### Values of lattice parameter a and formation energy in crystals of space group Pm-3m

Below are calculated lattice parameter a and formation energy for 14 crystals of space group Pm-3m. The values come from r2SCAN-L calculations run in VASP 6.6.1. The mean atomic mass is not a result of the calculations. It follows from the formula.

```
crystal,mean atomic mass (u),a (Å),formation energy (eV/atom)
Cd8CuPt3,129,6.408,-0.185
Cd8Cu3Pt,107,6.322,0.005
Al4Te3S,65,5.699,-0.231
Al4TeS3,41,5.374,-0.376
Zr3TaC4,63,4.643,-0.950
Hf3TaC4,96,4.591,-1.035
TaNb3C4,63,4.484,-0.663
Ti3TaC4,47,4.373,-0.981
ZrV3C4,37,4.321,-0.501
HfV3C4,47,4.303,-0.563
TaV3C4,48,4.262,-0.554
NbV3C4,37,4.261,-0.529
MgCu3O4,35,4.209,-1.188
Mg3CuO4,25,4.198,-2.351
```

The lattice parameter a follows the mean atomic mass in most cases: a higher mean atomic mass, a larger lattice parameter a. Compare TaNb3C4 and Al4TeS3: mean atomic mass 63 u and 41 u, lattice parameter a 4.484 Å and 5.374 Å. Despite the higher mean atomic mass, TaNb3C4 has the smaller lattice parameter a. Ti3TaC4 4.373 Å, Zr3TaC4 4.643 Å, Hf3TaC4 4.591 Å: with one element moving down its group, the lattice parameter a goes up at some steps and down at others. The largest lattice parameter a belongs to Cd8CuPt3 and the smallest lattice parameter a to Mg3CuO4.